For 10 films that contain silicon, the table shows the surface energy and work function. These were obtained from PBE calculations in Quantum ESPRESSO.

| crystal | crystal structure | film | surface energy (J/m²) | work function (eV) |
|---|---|---|---|---|
| YAlSi(110) | Cmcm | 3.7 Å | 1.4 | 3.2 |
| WMoSi4(100) | C2/m | 8.1 Å | 2.3 | 4.5 |
| SiC(11-20) | R-3m | 4.6 Å | 2.3 | 4.4 |
| CoNiSi4(100) | Pmmn | 5.7 Å | 1.6 | 4.9 |
| MoSi2(0001) | P6_222 | 11.0 Å | 2.0 | 4.2 |
| TiNbSi2(100) | Immm | 7.1 Å | 1.9 | 4.0 |
| SiC3(11-20) | R3m | 8.5 Å | 2.0 | 4.9 |
| TiCoSi(001) | Pnma | 6.9 Å | 2.7 | 3.8 |
| W3SiGe5(010) | Fmm2 | 21.2 Å | 1.6 | 4.3 |
| CoSi(001) | P2_13 | 6.6 Å | 1.9 | 4.6 |

The surface energy does not follow the work function in any clear way in this table.